### Distance to the site's neighbours, change in volume per atom and substitution energy of carbon-doped crystals that contain silicon

The distance to the site's neighbours, change in volume per atom and substitution energy below were calculated for 14 carbon-doped crystals that contain silicon with PET-OMat-S, using UPET.

```
crystal     crystal structure                                                              defect  mean distance to neighbours (Å)  change in volume (%)  substitution energy (eV)
PdSi                     Pnma                                           C-doped, cell of 32 atoms                            2.641                   0.9                      3.25
Pd2SiGe                Pmc2_1                                           C-doped, cell of 32 atoms                            2.603                  -1.3                      4.13
Mo5Si3                 I4/mcm                                           C-doped, cell of 32 atoms                            2.473                  -1.8                      2.82
SiSn7                   P-43m                                           C-doped, cell of 32 atoms                            2.314                  -2.9                      2.58
Si2Ge3Sn                 Imm2  C-doped, +2.4% biaxial strain in the (001) plane, cell of 30 atoms                            2.155                  -2.7                      1.79
SiGe2Sn                  P3m1                                           C-doped, cell of 36 atoms                            2.123                  -3.4                      2.55
Si3Ge4Sn                 Amm2                                           C-doped, cell of 32 atoms                            2.103                  -4.2                      0.86
SiGe                     P2/m                                           C-doped, cell of 24 atoms                            2.066                  -5.5                      1.80
SiP2                     Pa-3                                           C-doped, cell of 24 atoms                            2.029                  -3.4                      1.88
Si2Ge                      Cm                                           C-doped, cell of 36 atoms                            2.017                  -3.8                      1.34
ZrSi2Ge3N8               R-3m                                           C-doped, cell of 28 atoms                            1.860                   0.8                      3.14
Mg2SiSnN4                 I-4                                           C-doped, cell of 40 atoms                            1.833                   0.9                      3.72
Si2GeN4                P2_1/m                                           C-doped, cell of 28 atoms                            1.805                   1.2                      3.42
SiB3                     Imma                                           C-doped, cell of 32 atoms                            1.777                  -0.8                      1.02
```

Of all entries, C-doped Si2GeN4 has the largest change in volume per atom (1.2 %) and C-doped SiGe the smallest change in volume per atom (-5.5 %). On the whole, the change in volume per atom is larger where the substitution energy is higher. C-doped SiGe2Sn and C-doped SiB3 are an exception. With 2.55 eV against 1.02 eV, C-doped SiGe2Sn has the higher substitution energy, yet its change in volume per atom of -3.4 % is smaller than the -0.8 % of C-doped SiB3. C-doped Pd2SiGe and C-doped PdSi are another exception: C-doped Pd2SiGe has the higher substitution energy (4.13 eV against 3.25 eV), but its change in volume per atom is smaller (-1.3 % against 0.9 %). C-doped Si2Ge3Sn (1.79 eV) and C-doped SiGe (1.80 eV) hardly differ in substitution energy, but their change in volume per atom is -2.7 % and -5.5 %. The defects are neutral, and their energies are for atoms exchanged with the pure elements.